Below are calculated values of ionisation energy and minimum direct gap for 8 films that contain germanium. The calculations used PBEsol in GPAW 26.7.0 with local orbitals. Structures were relaxed beforehand with r2SCAN.

| crystal | crystal structure | film | ionisation energy (eV) | minimum direct gap (eV) |
|---|---|---|---|---|
| MgGeP2(110) | I-42d | 6.1 Å | 5.268 | 0.534 |
| Sc2GeTe4(100) | I-4m2 | 8.7 Å | 4.820 | 0.682 |
| GeSn2Te2Se(11-20) | P3m1 | 8.5 Å | 4.679 | 0.952 |
| CdGeP2(110) | I-42d | 8.1 Å | 5.353 | 1.016 |
| Ge6TeSe5(010) | Cm | 5.9 Å | 5.151 | 1.244 |
| GeSn(10-10) | wurtzite | 3.7 Å, H-capped | 4.701 | 1.409 |
| SiGeSn2(11-20) | P3m1 | 6.3 Å, H-capped | 4.846 | 1.903 |
| SiGe(110) | zinc blende | 3.9 Å, H-capped | 4.879 | 2.200 |

These data show no clear trend of minimum direct gap with ionisation energy. Of all entries, CdGeP2(110) shows the highest ionisation energy (5.353 eV). The lowest ionisation energy belongs to GeSn2Te2Se(11-20) (4.679 eV).